# Results for crystals of space group Pm: formation energy and mean nearest-neighbour distance

The table lists the formation energy and mean nearest-neighbour distance of 10 crystals of space group Pm, calculated with PET-OMAD-S in UPET.

| crystal | formation energy (eV/atom) | mean nearest-neighbour distance (Å) |
|---|---|---|
| Si3Ge3Sn2 | 0.09 | 2.447 |
| BaCaSb4 | −0.70 | 3.075 |
| Cd3Pd3P2 | −0.28 | 2.490 |
| TaNbSbPS2 | −0.75 | 2.484 |
| Ge6Sn2TeSe7 | −0.27 | 2.686 |
| PdPtSiGe | −0.61 | 2.447 |
| Al3Ga3Sb2As4 | −0.26 | 2.487 |
| Cd2HgTe3 | −0.30 | 2.814 |
| AlGaIn6Sb4As4 | −0.14 | 2.632 |
| Al2Ga2SbAs3 | −0.30 | 2.479 |

Although the mean nearest-neighbour distance is almost equal for Cd3Pd3P2 and TaNbSbPS2 (2.490 Å against 2.484 Å), the formation energy differs clearly, at −0.28 eV/atom and −0.75 eV/atom. The mean nearest-neighbour distance and the formation energy do not appear to be related in any clear way here.